**Silicon-doped crystals: distance to the site's neighbours, substitution energy, change in volume per atom and density of states near the Fermi level**

The table lists the distance to the site's neighbours, substitution energy, change in volume per atom and density of states near the Fermi level of 13 silicon-doped crystals, calculated with r2SCAN in VASP.

```
crystal	crystal structure	defect	mean distance to neighbours (Å)	substitution energy (eV)	change in volume (%)	DOS within 0.4 eV of the Fermi level (states/eV per atom)
Nb3Al	Pm-3n	Si-doped, cell of 32 atoms	2.8356	-0.757	-0.57	1.14
Cr23C6	Fm-3m	Si-doped, cell of 29 atoms	2.2605	1.824	3.75	0.83
BaRh2As2	I4/mmm	Si-doped, cell of 25 atoms	2.3528	-0.044	-0.20	0.62
SrPd2Ge2	I4/mmm	Si-doped, cell of 25 atoms	2.4631	-0.106	-0.72	0.52
ScAl2	cubic Laves	Si-doped, cell of 24 atoms	2.6561	-0.007	-1.11	0.46
IrO2	P4_2/mnm	Si-doped, cell of 24 atoms	1.8260	-4.871	-3.22	0.42
Al3Cu2	I4/mmm	Si-doped, cell of 25 atoms	2.7487	0.545	-0.49	0.31
Ga3Pt5	Cmmm	Si-doped, cell of 32 atoms	2.7664	0.454	0.63	0.30
Li2GaIr	F-43m	Si-doped, cell of 32 atoms	2.5008	-0.561	-0.60	0.29
BaAl4	I4/mmm	Si-doped, cell of 25 atoms	2.6400	0.009	-0.90	0.28
Li2GaAu	F-43m	Si-doped, cell of 32 atoms	2.6130	0.172	-0.92	0.28
SrHfSb2	R-3m	Si-doped, cell of 28 atoms	2.9803	1.310	-1.16	0.20
Ga2SbP	P3m1	Si-doped, cell of 36 atoms	2.4438	1.628	0.22	0.15
```

For these crystals, knowing the distance to the site's neighbours says little about the density of states near the Fermi level. Only neutral defects are treated. The energies assume that atoms are exchanged with the pure elements.